For 6 crystals of space group P4/mmm, the table gives the product of resistivity and mean free path, basal-plane Drude plasma energy and volume per atom. The values come from calculations with PBEsol, carried out in VASP.

```
crystal  resistivity × mean free path (×10⁻¹⁶ Ω m²)  basal-plane Drude plasma energy (eV)  volume per atom (Å³)
KPb                                           12.88                                 7.325                 33.74
InCuAu2                                        8.71                                 8.274                 16.58
In2CuRh                                       11.40                                 5.258                 16.33
NbPtRh2                                        9.98                                 4.973                 14.56
NbCu2Ir                                        7.05                                 6.192                 13.73
NiTc                                           4.54                                 7.705                 12.13
```

Where the volume per atom is larger, the product of resistivity and mean free path is usually larger too. Compare InCuAu2 with In2CuRh. The volume per atom is 16.58 Å³ for InCuAu2 and 16.33 Å³ for In2CuRh. The product of resistivity and mean free path, however, is 8.71 ×10⁻¹⁶ Ω m² for InCuAu2 and 11.40 ×10⁻¹⁶ Ω m² for In2CuRh, so it is smaller for InCuAu2.